Table of mean nearest-neighbour distance and work function for films with (110) faces that contain carbon

Calculated mean nearest-neighbour distance and work function for 11 films with (110) faces that contain carbon. Method: PBE. Code: VASP.

| crystal | crystal structure | film | mean nearest-neighbour distance (Å) | work function (eV) |
|---|---|---|---|---|
| HfTaNbC3(110) | I4mm | 4.5 Å | 2.1841 | 3.21 |
| NbVC2(110) | P4/mmm | 4.4 Å | 2.0613 | 3.61 |
| Hf2CN(110) | P4/mmm | 4.6 Å | 2.2066 | 2.64 |
| Ta2NbC3(110) | – | 10 Å, Nb at the surface | 2.1684 | 3.79 |
| TaVC2(110) | P4/mmm | 8.7 Å | 2.0760 | 3.81 |
| ZrNbCN(110) | P4/mmm | 9.1 Å | 2.1878 | 2.97 |
| HfC(110) | rock salt | 6.6 Å | 2.1703 | 3.31 |
| TiVBC(110) | – | 8 Å, Ti at the surface | 2.0942 | 4.58 |
| TiTaC2(110) | P4/mmm | 11.0 Å | 2.1321 | 3.65 |
| V2BC(110) | – | 8 Å, V at the surface | 2.0452 | 4.56 |
| NbC(110) | zinc blende | 5.1 Å | 2.0367 | 3.92 |

Most crystals here follow one pattern. The larger the mean nearest-neighbour distance, the smaller the work function. A few break it. Ta2NbC3(110) and NbVC2(110) go against this. Mean nearest-neighbour distance: 2.1684 Å for Ta2NbC3(110), 2.0613 Å for NbVC2(110). Work function: 3.79 eV for Ta2NbC3(110), 3.61 eV for NbVC2(110). So Ta2NbC3(110) has the larger mean nearest-neighbour distance but the larger work function.